Calculated density of states near the Fermi level, density and mean nearest-neighbour distance of crystals that contain iridium

We ran LDA calculations in SIESTA for 9 crystals that contain iridium. The table shows the resulting density of states near the Fermi level, density and mean nearest-neighbour distance.

| crystal | DOS within 0.2 eV of the Fermi level (states/eV per atom) | density (g/cm³) | mean nearest-neighbour distance (Å) |
|---|---|---|---|
| IrRu (R-3m) | 0.870 | 18.1 | 2.6675 |
| NiAgIr2 (P4/mmm) | 1.356 | 16.9 | 2.6273 |
| IrRu (P-3m1) | 0.940 | 18.0 | 2.6374 |
| AlIr3Pb2I2 (Imm2) | 0.511 | 11.4 | 2.7430 |
| Al4CoNiIr2 (Cmmm) | 0.395 | 10.4 | 2.4810 |
| V3Ir (Pm-3n) | 0.670 | 11.1 | 2.4163 |
| Ir3Si2 (P-3m1) | 0.207 | 15.1 | 2.3965 |
| Pd3IrSi4 (Pm) | 0.223 | 9.2 | 2.3953 |
| Pd3Ir (P2_1/m) | 1.483 | 15.2 | 2.6578 |

The highest density of states near the Fermi level is found for Pd3Ir (1.483 states/eV per atom), the lowest density of states near the Fermi level for Ir3Si2 (0.207 states/eV per atom). A higher density of states near the Fermi level tends to go with a higher density. Not all crystals follow this. Pd3Ir has a higher density of states near the Fermi level than IrRu (R-3m), 1.483 states/eV per atom against 0.870 states/eV per atom. Its density, 15.2 g/cm³, is still lower than the 18.1 g/cm³ of IrRu (R-3m).